Crystals that contain phosphorus: calculated density, formation energy and mean nearest-neighbour distance

For 20 crystals that contain phosphorus, the table gives the density, formation energy and mean nearest-neighbour distance as we calculate them with PBE, using VASP. We take the mean atomic mass from the formula, not from the calculations.

```
crystal,density (g/cm³),mean atomic mass (u),formation energy (eV/atom),mean nearest-neighbour distance (Å)
TaNbP2 (R-3m),8.57,84.0,-0.53,2.53
AlGa4Sb4P (Cm),4.88,82.4,-0.18,2.57
Ga2In3As4P (Imm2),5.09,81.5,-0.26,2.57
Ga2In3As4P (R3m),5.07,81.5,-0.26,2.54
La2PN (R-3m),5.88,80.7,-1.35,2.78
In5AsP4 (I-4),4.75,77.3,-0.23,2.59
Zn2CdAsP (P4mm),5.38,69.8,-0.01,2.54
Al3GaSb3P (Amm2),4.12,68.4,-0.22,2.54
P2Te2O (P4/nmm),5.25,66.6,0.09,2.40
AlGaIn6P8 (Amm2),5.22,64.6,-0.01,2.57
Y4P3N (Pm-3m),4.58,57.8,-1.46,2.76
Al4Sb2AsP (P1),3.66,57.2,-0.31,2.49
Li2P2Te3S3 (Cm),3.14,55.5,-0.34,2.36
Al2Ga2InAsP4 (Cm),3.76,50.7,-0.44,2.41
BSbP2 (P-4m2),4.42,48.6,0.16,2.21
V4Ga2PN (P-6m2),6.04,48.5,-0.53,2.28
Al6Sb2AsP3 (C2),3.29,47.8,-0.39,2.46
Ga8P5N3 (I4/mmm),5.36,47.2,0.27,2.37
AlGa3P2N2 (P3m1),4.29,40.8,-0.33,2.08
Al3GaAsP3 (Cm),3.07,39.8,-0.54,2.39
```

The mean nearest-neighbour distance ranges from 2.08 Å for AlGa3P2N2 to 2.78 Å for La2PN. We see mean nearest-neighbour distance and mean atomic mass move together in most rows: a crystal with a larger mean nearest-neighbour distance usually has a higher mean atomic mass.

Y4P3N and TaNbP2 go against this tendency: Y4P3N has the larger mean nearest-neighbour distance (2.76 Å against 2.53 Å), yet its mean atomic mass is lower, 57.8 u against 84.0 u. A close match in mean nearest-neighbour distance (2.40 Å for P2Te2O, 2.39 Å for Al3GaAsP3) does not carry over to the mean atomic mass, which is 66.6 u for P2Te2O and 39.8 u for Al3GaAsP3.